The table below lists the electron affinity, ionisation energy and minimum direct gap of 18 films that contain fluorine, calculated with r2SCAN in VASP 6.6.1. The crystal structures were relaxed beforehand with PBEsol.

```
crystal            crystal structure                              film  electron affinity (eV)  ionisation energy (eV)  minimum direct gap (eV)
SiGe2F(001)                        –  10 Å, H-capped, F at the surface                    6.29                    7.24                      0.9
SrZnNF(100)                   P4/nmm                             5.5 Å                    2.51                    3.50                      1.1
AgF(001)                   rock salt                             4.9 Å                    5.33                    6.00                      1.7
SnF2(001)                   P4_12_12                            10.2 Å                    2.47                    5.69                      3.2
TiTl2F6(11-20)                 P-3m1                            11.8 Å                    4.04                    7.98                      3.9
BaIF(100)                     P4/nmm                             4.6 Å                    1.92                    6.69                      4.8
CaHF(110)               half-Heusler                            11.5 Å                    0.53                    5.09                      4.9
PbF2(010)                       Pnma                             5.8 Å                    1.50                    6.39                      4.9
Li3Al3Br2F10(110)                  –            9 Å, Br at the surface                    2.44                    7.72                      5.3
BaZnF4(110)                   Cmc2_1                            12.1 Å                    1.09                    6.37                      5.3
KF(001)                    rock salt                             5.3 Å                    0.38                    6.31                      5.9
KSbF6(001)                     Fm-3m                            13.6 Å                    3.98                   10.11                      6.1
SrF2(311)                   fluorite                            10.4 Å                    1.03                    7.26                      6.2
Li3Al3H2F10(110)                   –             9 Å, H at the surface                    1.61                    7.96                      6.6
MgF2(001)                     rutile                            13.7 Å                    1.31                    8.27                      7.0
CsHF2(100)                    I4/mcm                             9.2 Å                    0.65                    7.87                      7.2
LiAlF4(110)                        –             9 Å, F at the surface                    2.62                   10.14                      7.6
LuF3(10-10)                    P-3m1                            16.5 Å                    1.61                    9.55                      8.0
```

Crystals with a larger minimum direct gap tend to have a higher ionisation energy as well. The trend does not hold for every pair. CaHF(110) has the larger minimum direct gap (4.9 eV against 0.9 eV), yet its ionisation energy is lower than that of SiGe2F(001) (5.09 eV against 7.24 eV). Although the minimum direct gap of KSbF6(001) (6.1 eV) nearly equals that of SrF2(311) (6.2 eV), the ionisation energy differs clearly, 10.11 eV for KSbF6(001) and 7.26 eV for SrF2(311). Of all entries, LiAlF4(110) has the highest ionisation energy (10.14 eV) and SrZnNF(100) the lowest (3.50 eV). The 3 crystals that contain lithium have a mean ionisation energy of 8.61 eV. The others have a mean of 6.95 eV.